### Crystals of space group P-4m2 that contain selenium: density and lattice parameter a

Here we look at 9 crystals of space group P-4m2 that contain selenium. Their density and lattice parameter a were calculated with r2SCAN+rVV10, using VASP 6.6.1, and are given in the table. Only the mean atomic mass is not a calculated result here. It follows from the formula alone.

```
crystal   density (g/cm³)  a (Å)  mean atomic mass (u)
Zr3HfSe8              6.3  4.611                 90.33
HgCdSe2               6.8  4.346                117.74
Hg2SeS                7.7  4.266                128.05
Cd2SeS                5.2  4.236                 83.96
InAgSe2               5.7  4.197                 95.16
Mg2SeS                2.7  4.089                 39.91
ZnFeSe2               5.2  4.015                 69.79
Zn2SeS                4.8  3.894                 60.45
FeCoSe2               6.3  3.634                 68.18
```

Crystals with a larger lattice parameter a mostly also have a higher mean atomic mass. Zr3HfSe8 and Hg2SeS depart from this pattern. The lattice parameter a is larger for Zr3HfSe8 (4.611 Å) than for Hg2SeS (4.266 Å), yet the mean atomic mass of Zr3HfSe8, at 90.33 u, is lower than the 128.05 u found for Hg2SeS. Hg2SeS and Cd2SeS have nearly the same lattice parameter a (4.266 Å and 4.236 Å), but their mean atomic masses are clearly different (128.05 u and 83.96 u).